Listed below are 17 indium-doped crystals with their maximum atomic spin moment and change in volume per atom, all calculated in GPAW with PBE.

```
crystal     crystal structure                                                               defect  max. spin moment of an atom (μB)  change in volume (%)
HfSiO4                  F-43m                                           In-doped, cell of 24 atoms                              0.06                  8.15
YNbSi2O8                  I-4                                           In-doped, cell of 24 atoms                              0.14                  8.06
SnSiO4                 C222_1                                           In-doped, cell of 24 atoms                              0.13                  6.35
SiGeO4                    I-4                                           In-doped, cell of 30 atoms                              0.11                  5.56
Si5GeN8                   I-4                                           In-doped, cell of 28 atoms                              0.04                  4.46
CdPtF6                    R-3                                           In-doped, cell of 32 atoms                              0.17                  4.42
Cr2CuSe4               spinel                                           In-doped, cell of 28 atoms                              2.74                  4.00
MgFeB4                 P6/mmm                                           In-doped, cell of 24 atoms                              2.28                  3.49
ZnS               zinc blende                                           In-doped, cell of 32 atoms                              0.16                  2.91
Zn4TeSe3                P-43m                                           In-doped, cell of 32 atoms                              0.13                  2.44
Hf2SiGeO8                 I-4                                           In-doped, cell of 24 atoms                              0.06                  1.80
MgGeN2                   P3m1                                           In-doped, cell of 36 atoms                              0.13                  1.65
Ba2SnO4                I4/mmm                                           In-doped, cell of 35 atoms                              0.06                  0.99
KAgGeF6                 F-43m                                           In-doped, cell of 36 atoms                              0.22                  0.49
CdSnO3                    R32                                           In-doped, cell of 30 atoms                              0.10                  0.43
GeSnSe4                   I-4  In-doped, +1.5% biaxial strain in the (001) plane, cell of 30 atoms                              0.05                 -0.27
TiGeSn2Se8                P-4                                           In-doped, cell of 24 atoms                              0.06                 -1.94
```

Across these crystals, the change in volume per atom gives no clear guide to the maximum atomic spin moment. The largest maximum atomic spin moment is found for In-doped Cr2CuSe4 and the smallest for In-doped Si5GeN8, with 2.74 μB and 0.04 μB.